Work function and density of states near the Fermi level for films with (010) faces

Calculated work function and density of states near the Fermi level for 9 films with (010) faces are given in the table. The calculations used PBE as implemented in SIESTA 5.4.2. The geometries used here come from an earlier relaxation with PBEsol.

| crystal | crystal structure | film | work function (eV) | DOS within 0.2 eV of the Fermi level (states/eV per atom) |
|---|---|---|---|---|
| ScCoSi(010) | Pnma | 7.9 Å | 3.791 | 0.894 |
| Mn3AuPd2(010) | Cmmm | 18.1 Å | 4.101 | 0.628 |
| Co2W2BP(010) | Pmn2_1 | 11.7 Å | 4.853 | 0.838 |
| NbPt2(010) | Immm | 4.0 Å | 5.212 | 0.721 |
| TiTaAl4(010) | Amm2 | 9.7 Å | 4.031 | 0.528 |
| HfTa2V2C5(010) | Immm | 8.8 Å | 3.459 | 0.366 |
| FeNi3B4(010) | Amm2 | 7.1 Å | 4.704 | 0.428 |
| HfWO4(010) | Cmmm | 6.9 Å | 3.703 | 0.729 |
| VCo2NiSi2(010) | P2_1/m | 5.3 Å | 4.553 | 1.000 |

The density of states near the Fermi level does not follow the work function in any recognisable pattern here. HfTa2V2C5(010) shows the smallest work function (3.459 eV), and NbPt2(010) the largest (5.212 eV).